**Computed values for point defects in crystals that contain aluminium: maximum gap near the Fermi level and distance to the site's neighbours**

Below, the maximum gap near the Fermi level and distance to the site's neighbours of 10 point defects in crystals that contain aluminium are shown. These values were obtained from PBEsol calculations in VASP.

| crystal | crystal structure | defect | max. gap near the Fermi level (eV) | mean distance to neighbours (Å) |
|---|---|---|---|---|
| AlGaIn2P4 | P-4m2 | Cd-doped, cell of 32 atoms | 1.1 | 2.518 |
| Y2Sc2AlN5 | R3m | Sr-doped, cell of 30 atoms | 0.2 | 2.491 |
| Al2AsP | R3m | Zn-doped, +4.5% biaxial strain in the (0001) plane, cell of 28 atoms | 1.0 | 2.468 |
| Al5GaAs3P3 | P3m1 | S-doped, cell of 36 atoms | 0.9 | 2.442 |
| Sc2AlIn3N6 | P3m1 | 11.1% Hg | 1.0 | 2.418 |
| AlInCu2O4 | R-3m | Cd-doped, cell of 32 atoms | 1.0 | 2.212 |
| Al2GaInO6 | R3 | 8.33% N | 2.0 | 2.018 |
| AlGa5N6 | P3m1 | O-doped, cell of 48 atoms | 1.8 | 2.003 |
| AlBiO3 | R3c | Si-doped, cell of 40 atoms | 2.6 | 1.820 |
| AlBN2 | Pm | O-doped, cell of 32 atoms | 1.6 | 1.675 |

The distance to the site's neighbours and the maximum gap near the Fermi level tend to move in opposite directions. A larger distance to the site's neighbours is mostly found with a smaller maximum gap near the Fermi level. Against this tendency, the maximum gap near the Fermi level of Cd-doped AlGaIn2P4 (1.1 eV) is larger than that of S-doped Al5GaAs3P3 (0.9 eV), although Cd-doped AlGaIn2P4 has a larger distance to the site's neighbours (2.518 Å against 2.442 Å).

At the top of the range in maximum gap near the Fermi level stands Si-doped AlBiO3, with 2.6 eV. At the bottom stands Sr-doped Y2Sc2AlN5, with 0.2 eV. The crystals that contain oxygen number 3. A mean maximum gap near the Fermi level of 1.9 eV is found for them, against 1.1 eV for the rest.